**Calculated Fermi velocity and density of states near the Fermi level of crystals with the Heusler structure**

This exercise uses calculated data for 11 crystals with the Heusler structure. The table gives Fermi velocity and density of states near the Fermi level, obtained with r2SCAN in GPAW. The crystal structures were relaxed beforehand with PBEsol. The mean atomic masses require no calculation. They are taken from the formulas.

```
crystal,mean Fermi velocity (×10⁵ m/s),DOS within 0.2 eV of the Fermi level (states/eV per atom),mean atomic mass (u)
AlFe2Si,3.40,0.720,41.69
Al2CoCu,5.54,0.509,44.11
MnGaNi2,4.28,0.684,60.51
MnInNi2,4.60,0.688,71.79
ZrAlPd2,4.16,0.647,82.76
LiPd2Sn,9.30,0.370,84.62
LiGa2Pt,11.16,0.220,85.37
FeRu2Sn,4.35,0.507,94.17
YCdAg2,5.56,0.620,104.26
HfAlPd2,4.97,0.552,104.58
TiAlAu2,4.92,0.456,117.20
```

The Fermi velocity and the density of states near the Fermi level are roughly opposed here. A higher Fermi velocity generally comes with a lower density of states near the Fermi level. An exception to the trend: YCdAg2 has a higher Fermi velocity than FeRu2Sn (5.56 ×10⁵ m/s against 4.35 ×10⁵ m/s), but a higher density of states near the Fermi level (0.620 states/eV per atom against 0.507 states/eV per atom). Next, compare Al2CoCu with TiAlAu2. This comparison also goes against the tendency. The Fermi velocity is 5.54 ×10⁵ m/s for Al2CoCu and 4.92 ×10⁵ m/s for TiAlAu2, so the Fermi velocity of Al2CoCu is higher. The density of states near the Fermi level is 0.509 states/eV per atom for Al2CoCu and 0.456 states/eV per atom for TiAlAu2. Thus the density of states near the Fermi level of Al2CoCu is higher than that of TiAlAu2. For AlFe2Si the density of states near the Fermi level is 0.720 states/eV per atom, the highest value in the table. For LiGa2Pt it is 0.220 states/eV per atom, the lowest value.